Change in volume per atom and distance to the site's neighbours for point defects in crystals that contain germanium

The calculations covered 9 point defects in crystals that contain germanium. They were done in GPAW with PBEsol. The table records the change in volume per atom and distance to the site's neighbours for each.

| crystal | crystal structure | defect | change in volume (%) | mean distance to neighbours (Å) |
|---|---|---|---|---|
| Si5Ge3 | Pm | C-doped, cell of 32 atoms | -4.18 | 2.02 |
| SiGe | R3m | 25% Mn, +2.4% biaxial strain in the (0001) plane | -2.65 | 2.39 |
| GeSn | zinc blende | 6.25% Al | -1.23 | 2.50 |
| SiGe5 | C222_1 | Mn-doped, cell of 24 atoms | 0.28 | 2.39 |
| Ca2Cd6SiGe | P4mm | 8.33% In | 0.43 | 2.96 |
| SiGe3 | P-6m2 | 4.17% In | 1.22 | 2.55 |
| Si5GeSn2 | Cmm2 | Sb-doped, cell of 32 atoms | 1.51 | 2.70 |
| Si7Ge | Cm | 7.14% Mg | 3.53 | 2.58 |
| SiGe15 | P3m1 | 6.67% Bi | 5.36 | 2.75 |

Of all the crystals, SiGe15 with 6.67% Bi reached the largest change in volume per atom: 5.36 %. C-doped Si5Ge3 had the smallest change in volume per atom: -4.18 %. Change in volume per atom and distance to the site's neighbours tended to rise together. A larger change in volume per atom usually came with a larger distance to the site's neighbours. An exception appeared with Si7Ge with 7.14% Mg. Its change in volume per atom of 3.53 % exceeded the 0.43 % of Ca2Cd6SiGe with 8.33% In. Its distance to the site's neighbours of 2.58 Å was nonetheless smaller than that of Ca2Cd6SiGe with 8.33% In, which was 2.96 Å.